### Exercise: density and band gap across crystals that contain aluminium

In this exercise we work with 8 crystals that contain aluminium, whose density and band gap were computed at the SCAN level in VASP 6.6.1.

| crystal | structure | density (g/cm³) | band gap (eV) |
|---|---|---|---|
| Al2Si | CdI2 type | 3.0 | 0.0 |
| AlGaInSb3 | P3m1 | 5.2 | 0.0 |
| AlGaInAs3 | P3m1 | 4.9 | 0.4 |
| NbAl5Ni4 | P4/mmm | 6.1 | 0.0 |
| LaAl2InO6 | R32 | 6.4 | 2.4 |
| AlAs | rock salt | 4.7 | 0.0 |
| AlGaInP3 | P3m1 | 3.8 | 1.5 |
| Al2AsP | P3m1 | 3.1 | 2.0 |

Going down a group for a single element gives the series AlGaInP3 1.5 eV, AlGaInAs3 0.4 eV, AlGaInSb3 0.0 eV, along which the band gap decreases at every step. For this set, knowing density tells us little about band gap.